# Calculated Young's modulus and Debye temperature for crystals of space group P-4m2

The table lists the Young's modulus and Debye temperature of 14 crystals of space group P-4m2, calculated with SevenNet-l3i5 in SevenNet.

| crystal | Young's modulus (GPa) | elastic Debye temperature (K) |
|---|---|---|
| GaTlSb2 | 28.81 | 134.0 |
| Cd2TeSe | 33.42 | 157.7 |
| Th2AsPTe2 | 63.12 | 185.4 |
| ZnSnAs2 | 51.13 | 214.5 |
| Al3AgAs2Se2 | 41.53 | 219.2 |
| In2AsN | 56.45 | 220.8 |
| SiGeSn2 | 60.28 | 234.4 |
| Y2NiPtSb2 | 93.60 | 243.6 |
| Li3Mg2In2Ni | 44.61 | 256.1 |
| CdSnP2 | 64.94 | 260.1 |
| Fe3Ni3Pt2 | 139.08 | 294.3 |
| Lu2O3 | 117.01 | 300.3 |
| VFeNi3Pd3 | 162.79 | 357.7 |
| AlBP2 | 153.99 | 621.2 |

Across the table, the Young's modulus and the Debye temperature mostly increased together. Against this tendency, the Young's modulus of Th2AsPTe2 (63.12 GPa) exceeded that of Li3Mg2In2Ni (44.61 GPa), while the Debye temperature of Th2AsPTe2, at 185.4 K, was lower than that of Li3Mg2In2Ni, at 256.1 K.